### Computed density of states near the Fermi level, formation energy, band gap and mean nearest-neighbour distance for a set of crystals that contain bromine

Using VASP with PBE, we calculated the density of states near the Fermi level, formation energy, band gap and mean nearest-neighbour distance of 6 crystals that contain bromine. The table summarizes the values.

| crystal | structure | DOS within 0.2 eV of the Fermi level (states/eV per atom) | formation energy (eV/atom) | band gap (eV) | mean nearest-neighbour distance (Å) |
|---|---|---|---|---|---|
| MgCuBiBr | P4/mmm | 0.56 | -0.1285 | 0.00 | 2.7162 |
| Mg2SbBr | R-3m | 0.07 | -0.6613 | 0.00 | 2.9309 |
| Ti2BrN | P-6m2 | 0.64 | -0.8067 | 0.00 | 2.3268 |
| Na4PBr2N | P3m1 | 0.19 | -0.8350 | 0.00 | 2.5762 |
| KAgBr3 | R3c | 0.33 | -0.9473 | 0.00 | 2.8613 |
| KGaBr3 | R3c | 0.21 | -1.1698 | 0.00 | 2.8747 |

At the upper end of the mean nearest-neighbour distance values is Mg2SbBr, with 2.9309 Å. At the lower end is Ti2BrN, with 2.3268 Å. The mean nearest-neighbour distance and the density of states near the Fermi level mostly move in opposite directions. A crystal with a larger mean nearest-neighbour distance usually has a lower density of states near the Fermi level. Comparing KAgBr3 with Na4PBr2N shows an exception. The mean nearest-neighbour distance of KAgBr3 is larger (2.8613 Å against 2.5762 Å), while its density of states near the Fermi level is higher (0.33 states/eV per atom against 0.19 states/eV per atom).